Listed below are 10 crystals that contain germanium together with their maximum zone-centre phonon frequency without LO shift, shear modulus and elastic constant C13. These values were obtained from PET-MAD-S 1.6 calculations in UPET.

| crystal | max. phonon at Γ, no LO shift (cm⁻¹) | shear modulus (GPa) | C13 (GPa) |
|---|---|---|---|
| Ta2Si3Ge (P4mm) | 325.30 | 129.2 | 81.26 |
| SiGe5N8 (I-4) | 881.05 | 117.4 | 174.79 |
| Ge3N4 (P31c) | 886.78 | 97.4 | 104.82 |
| ZnGeO3 (R-3) | 704.81 | 64.6 | 99.21 |
| TaNbGe2 (P4/mmm) | 262.14 | 52.9 | 32.65 |
| NbSi3Ge2C2 (P3m1) | 740.69 | 45.4 | 87.76 |
| PtGe4 (P4/nbm) | 196.75 | 35.8 | 56.03 |
| Si3Ge9Sn4 (P3m1) | 444.15 | 31.2 | 30.69 |
| Li2MgGe2Sn (R3m) | 321.27 | 29.5 | 20.48 |
| Ge3SnSe8 (P-4) | 298.08 | 12.2 | 20.99 |

At 886.78 cm⁻¹, the maximum zone-centre phonon frequency without LO shift of Ge3N4 is the highest in this set. That of PtGe4, at 196.75 cm⁻¹, is the lowest. In general, crystals with a higher maximum zone-centre phonon frequency without LO shift also have a higher elastic constant C13, although the relation is not strict. One exception is Li2MgGe2Sn, compared with PtGe4. Although the maximum zone-centre phonon frequency without LO shift of Li2MgGe2Sn is higher (321.27 cm⁻¹ against 196.75 cm⁻¹), its elastic constant C13 (20.48 GPa) is lower than that of PtGe4 (56.03 GPa).